Density of states near the Fermi level and formation energy of crystals of space group Cmcm

For 8 crystals of space group Cmcm, the density of states near the Fermi level and formation energy listed here come from calculations with PBE, carried out in GPAW. One column stands apart: the mean atomic mass is read off the formula, not obtained from the calculations.

\begin{tabular}{lrrr}
\hline
crystal & mean atomic mass (u) & DOS within 0.2 eV of the Fermi level (states/eV per atom) & formation energy (eV/atom) \\
\hline
ZrSi2 & 49.1 & 0.238 & -0.671 \\
HgPdSi2 & 90.8 & 0.458 & 0.013 \\
InCd2O & 88.9 & 0.287 & -0.363 \\
TiSi2 & 34.7 & 0.271 & -0.558 \\
Na2NiAs2 & 50.9 & 0.223 & -0.373 \\
LiPdSi2 & 42.4 & 0.417 & -0.297 \\
CaCuTeO & 61.8 & 0.240 & -1.220 \\
HfSi2 & 78.2 & 0.237 & -0.561 \\
\hline
\end{tabular}

Broadly speaking, a higher density of states near the Fermi level goes hand in hand with a higher formation energy in this table. The comparison between CaCuTeO and Na2NiAs2 breaks the pattern. The density of states near the Fermi level is 0.240 states/eV per atom for CaCuTeO and 0.223 states/eV per atom for Na2NiAs2, but the formation energy of CaCuTeO, -1.220 eV/atom, is lower than the -0.373 eV/atom found for Na2NiAs2. The series TiSi2 -0.558 eV/atom, ZrSi2 -0.671 eV/atom, HfSi2 -0.561 eV/atom shows no steady trend in the formation energy as one element is swapped for its heavier group neighbours.